**Crystals that contain selenium: volume per atom and formation energy**

The values of volume per atom and formation energy in this table are calculated, not measured. They come from PBE runs in Quantum ESPRESSO for 9 crystals that contain selenium. The mean atomic mass is given for reference. It follows from the formula alone.

```
crystal	volume per atom (Å³)	formation energy (eV/atom)	mean atomic mass (u)
AlH3Se3 (P2_12_12_1)	17.33	-0.236	38
TiSnSe4 (I-4m2)	28.72	-0.512	80
Zn3Hg3TeSe3S2 (P31m)	26.62	-0.407	102
Be4TeSe7 (F-43m)	24.50	-0.293	60
GeSn4Te4Se (R3m)	31.11	-0.269	114
Na2SeO (P4/mmm)	16.56	-0.784	35
BaSeS (Cc)	32.15	-1.411	83
Ge4Se5S3 (C2)	28.08	-0.277	65
RbSe4I (F-43m)	48.48	0.127	88
```

The volume per atom ranges from 16.56 Å³ for Na2SeO to 48.48 Å³ for RbSe4I. Where the mean atomic mass is higher, the volume per atom is mostly larger too. Compare Zn3Hg3TeSe3S2 with TiSnSe4. The mean atomic mass of Zn3Hg3TeSe3S2 is higher, at 102 u versus 80 u. Its volume per atom, at 26.62 Å³ versus 28.72 Å³, is smaller all the same. GeSn4Te4Se too goes against the tendency when set beside RbSe4I. It has the higher mean atomic mass of the two, 114 u compared with 88 u for RbSe4I. Its volume per atom, 31.11 Å³, is smaller than the 48.48 Å³ found for RbSe4I.